**Table: lattice parameter a and density of crystals of the WC type**

For 9 crystals of the WC type, the table lists lattice parameter a and density. These are calculated values, obtained with PBEsol in the unnamed code. The mean atomic mass follows from the formula alone and needs no calculation of this kind.

| crystal | mean atomic mass (u) | a (Å) | density (g/cm³) |
|---|---|---|---|
| HfTe | 153.05 | 3.6884 | 11.21 |
| HfSe | 128.73 | 3.4726 | 11.38 |
| WP | 107.41 | 3.2125 | 12.51 |
| HfS | 105.28 | 3.3568 | 10.51 |
| NbRu | 96.99 | 2.8426 | 10.50 |
| ZrTi | 69.55 | 3.0597 | 5.87 |
| AlRu | 64.03 | 2.8594 | 7.75 |
| MgTi | 36.09 | 2.8732 | 3.23 |
| TiO | 31.93 | 2.7889 | 5.63 |

There is a general tendency for the density to be higher where the mean atomic mass is higher. HfTe has a higher mean atomic mass than WP (153.05 u against 107.41 u), but its density, 11.21 g/cm³, is lower than that of WP, 12.51 g/cm³. The lower density of HfTe despite its heavier atoms comes down to volume. Each atom occupies 22.675 Å³, while in WP the figure is 14.257 Å³. Along HfS 10.51 g/cm³, HfSe 11.38 g/cm³, HfTe 11.21 g/cm³, where one element moves down its group, the density does not change in a single direction.